## Computed formation energy and shear modulus of crystals of four elements

The table lists formation energy and shear modulus for 8 crystals of four elements. We compute every value with MACE-MPA-0, running MACE 0.3.16.

| crystal | formation energy (eV/atom) | shear modulus (GPa) |
|---|---|---|
| Sr3TaNb2O9 (P-3m1) | -2.96 | 75.3 |
| Zr3Ti3MoN7 (Cm) | -1.51 | 107.6 |
| YSc2InN4 (P4mm) | -1.29 | 115.6 |
| Ti2Cr2CN3 (Cmm2) | -0.98 | 123.0 |
| ZrIr2MoSi2 (Pmc2_1) | -0.85 | 105.1 |
| MnNiPdPt (P2/m) | -0.15 | 70.9 |
| Al3GaIn2Sb6 (Cm) | -0.14 | 22.1 |
| Sn2BiSb3Te8 (Pm) | -0.10 | 9.0 |

If we compare any two crystals, the one with the higher shear modulus most often has the lower formation energy. Ti2Cr2CN3 breaks this: its shear modulus is 123.0 GPa against 75.3 GPa for Sr3TaNb2O9, so it has the higher shear modulus, yet its formation energy of -0.98 eV/atom is higher than the -2.96 eV/atom of Sr3TaNb2O9. If we scan the formation energy column, Sn2BiSb3Te8 comes out on top and Sr3TaNb2O9 ends up at the bottom.

These calculations do not tell us whether all of these crystals can be made, and some of them exist only on paper.